The workflow computed density of states near the Fermi level and maximum atomic spin moment for 9 point defects in crystals that contain chromium. It used r2SCAN as the method and the unnamed code as the program. The results are collected in the following table.

```
crystal	crystal structure	defect	DOS within 0.4 eV of the Fermi level (states/eV per atom)	max. spin moment of an atom (μB)
CrAg2O2	P-3m1	Cr vacancy, cell of 34 atoms	0.221	2.06
VCrO3	R3c	Cd-doped, cell of 40 atoms	0.239	2.35
NbCrWN3	P3m1	25% Sb	0.339	2.32
TiCrMo2B4	Amm2	N interstitial, cell of 25 atoms	0.391	1.80
CrCo2Si	Heusler	As-doped, cell of 32 atoms	0.401	2.15
CrTe	NiAs type	5.56% Br	0.408	3.92
CrMo3N4	P-6m2	Mn-doped, cell of 32 atoms	0.410	3.34
CrIr3	Cu3Au type	W-doped, cell of 32 atoms	0.687	2.48
CrRh3	Cu3Au type	far pair of Pt dopants, cell of 16 atoms	1.015	2.82
```

The highest density of states near the Fermi level in the table is that of CrRh3 (far pair of Pt dopants), 1.015 states/eV per atom. The lowest is that of the Cr vacancy in CrAg2O2, 0.221 states/eV per atom. As a rule, the density of states near the Fermi level is higher in crystals whose maximum atomic spin moment is larger. The tendency does not hold for every pair. For Cd-doped VCrO3, the maximum atomic spin moment is larger than for the N interstitial in TiCrMo2B4 (2.35 μB and 1.80 μB), but the density of states near the Fermi level is lower (0.239 states/eV per atom and 0.391 states/eV per atom).